For 6 crystals that contain carbon we calculated the effective hole mass and effective electron mass with SCAN in VASP. The values are set out in the following table. Relaxed structures from PBE served as the starting point for these calculations.

\begin{tabular}{lrrr}
\hline
crystal & structure & hole mass (mₑ) & electron mass (mₑ) \\
\hline
PbCO3 & Pnma & 1.016 & 0.836 \\
SnC2O6 & C222 & 2.464 & 0.596 \\
SrCO3 & Pnma & 2.597 & 0.593 \\
Si7SnC8 & Pm & 0.649 & 0.349 \\
Si4SnC5 & P3m1 & 0.586 & 0.343 \\
Si4GeC5 & R3m & 0.490 & 0.301 \\
\hline
\end{tabular}

The effective hole mass ranges from 0.490 mₑ for Si4GeC5 to 2.597 mₑ for SrCO3. There is a general tendency for the effective hole mass to be larger where the effective electron mass is larger. This does not hold for every pair. PbCO3 has the larger effective electron mass (0.836 mₑ against 0.593 mₑ for SrCO3), yet its effective hole mass is smaller: 1.016 mₑ against 2.597 mₑ. The 3 crystals that contain oxygen have a mean effective hole mass of 2.026 mₑ, against 0.575 mₑ for the remainder.